## Density of states near the Fermi level and maximum shift of a host atom of tungsten vacancies

For 15 tungsten vacancies, the density of states near the Fermi level and maximum shift of a host atom were calculated with PBE using VASP, and the results are given below.

```
crystal  crystal structure                                                              defect  DOS within 0.4 eV of the Fermi level (states/eV per atom)  max. shift of a host atom (Å)
W4MoN5               P-6m2                           W vacancy (site 1 of 2), cell of 39 atoms                                                       0.40                           0.18
HfWN2                  P-6                           W vacancy (site 3 of 3), cell of 35 atoms                                                       0.23                           0.15
WMo3N4               P-3m1                                         W vacancy, cell of 31 atoms                                                       0.40                           0.11
WSi2                I4/mmm  W vacancy, +1% biaxial strain in the (001) plane, cell of 26 atoms                                                       0.18                           0.04
TiAl6W              P4/mmm                                         W vacancy, cell of 31 atoms                                                       0.29                           0.10
TiW              CsCl type                                         W vacancy, cell of 31 atoms                                                       1.47                           0.12
Al5W                P6_322                                         W vacancy, cell of 35 atoms                                                       0.27                           0.05
AgW3                  P2/m                           W vacancy (site 2 of 2), cell of 23 atoms                                                       0.70                           0.35
WSiGe                 I4mm                                         W vacancy, cell of 26 atoms                                                       0.21                           0.11
W3MoB8                P3m1                           W vacancy (site 2 of 3), cell of 47 atoms                                                       0.28                           0.10
TaW2N3               P-62c                           W vacancy (site 1 of 2), cell of 35 atoms                                                       0.34                           0.12
NbW2Mo                C2/m                                         W vacancy, cell of 31 atoms                                                       0.61                           0.07
TaW3N4                Amm2                           W vacancy (site 1 of 3), cell of 23 atoms                                                       0.29                           0.12
TaWN2                 Imm2                                         W vacancy, cell of 31 atoms                                                       0.23                           0.12
W2Mo                 P-3m1                                         W vacancy, cell of 26 atoms                                                       0.55                           0.03
```

At 0.35 Å, the W vacancy in AgW3 showed the largest maximum shift of a host atom of the table. The W vacancy in W2Mo showed the smallest maximum shift of a host atom, at 0.03 Å. No clear relation between maximum shift of a host atom and density of states near the Fermi level was seen in this table.